### Table of crystals of two elements with net spin moments per atom

The table holds 7 crystals of two elements. It lists their net spin moments per atom. FLEUR MaX-R8.1 was used to compute these with PBE. All structures had been relaxed with LDA before this step. The mean atomic mass is not a calculated result. It follows from the formula.

| crystal | mean atomic mass (u) | net moment per atom (μB) |
|---|---|---|
| SmTe (P6_3/mmc) | 139.0 | 2.999 |
| EuGe2 (P6/mmm) | 99.1 | 2.289 |
| MnTe (NiAs type) | 91.3 | 1.019 |
| CoRh (R-3m) | 80.9 | 0.951 |
| Fe2As (P4/nmm) | 62.2 | 0.000 |
| MnZn (CsCl type) | 60.2 | 0.000 |
| Cr2As (P4/nmm) | 59.6 | 0.000 |

The mean atomic mass mostly grows with the net spin moment per atom. A few crystals may break this pattern.